**Values of distance to the site's neighbours and change in volume per atom for point defects in crystals that contain niobium**

Calculated distance to the site's neighbours and change in volume per atom are given here for 11 point defects in crystals that contain niobium. The method is rev-vdW-DF2, and the program is VASP 6.6.1.

| crystal | crystal structure | defect | mean distance to neighbours (Å) | change in volume (%) |
|---|---|---|---|---|
| NbMoTe4 | P-6m2 | 6.25% Sb, +2.4% biaxial strain in the (0001) plane | 2.7761 | -0.41 |
| NbW3Se6S2 | P3m1 | Br-doped, cell of 36 atoms | 2.6365 | -0.75 |
| NbW3SeS7 | P3m1 | Br-doped, cell of 36 atoms | 2.6424 | -0.14 |
| NbMoSe3S | P3m1 | Fe-doped, cell of 36 atoms | 2.4517 | -1.21 |
| NbMoTe2Se2 | P-6m2 | In-doped, cell of 24 atoms | 2.9399 | 3.15 |
| NbWTe4 | P-6m2 | P-doped, cell of 24 atoms | 2.4227 | -1.62 |
| Nb2WMoS8 | Pmm2 | 12.5% Bi | 2.7014 | 1.93 |
| NbMnBr6 | P-31m | 16.7% S | 2.3367 | -1.20 |
| NbWTe2Se2 | P3m1 | 12.5% As | 2.5566 | -0.05 |
| NbWSe4 | P-6m2 | 6.25% Bi | 3.0329 | 1.53 |
| NbBr4 | C2/m | 12.5% Te | 2.6810 | 1.58 |

In most pairs of crystals, the one with the larger change in volume per atom also has the larger distance to the site's neighbours. Compare Nb2WMoS8 with 12.5% Bi with NbWSe4 with 6.25% Bi. The change in volume per atom of Nb2WMoS8 with 12.5% Bi is larger: 1.93 % against 1.53 %. The distance to the site's neighbours of Nb2WMoS8 with 12.5% Bi is smaller: 2.7014 Å against 3.0329 Å.